This table lists 13 elemental crystals with their volume per atom and density. All values were calculated with B3LYP in VASP 6.6.1.

```
crystal,volume per atom (Å³),density (g/cm³)
Au (hcp),19.4,16.90
Hf (Pm-3m),25.4,11.67
Pd (hcp),15.8,11.21
Nb (Pm-3m),21.2,7.27
Sb (bcc),28.0,7.21
Sb (fcc),28.8,7.02
Sb (P2_1/m),33.0,6.13
Ge (Pm-3m),21.0,5.75
Ga (C2/c),20.2,5.74
Ga (Cmcm),20.4,5.68
Ga (Pm-3m),21.0,5.51
Al (hcp),17.4,2.57
Si (diamond),20.7,2.25
```

The largest volume per atom in the table belongs to Sb (P2_1/m), at 33.0 Å³, and the smallest to Pd, at 15.8 Å³. No clear connection between volume per atom and density can be seen in these data.

Density is the mean atomic mass divided by the volume per atom. With the mass in u and the volume in Å³, multiplying by 1.6605 gives g/cm³. The 3 crystals that contain antimony have a mean volume per atom of 29.9 Å³. For the others, the mean is 20.2 Å³.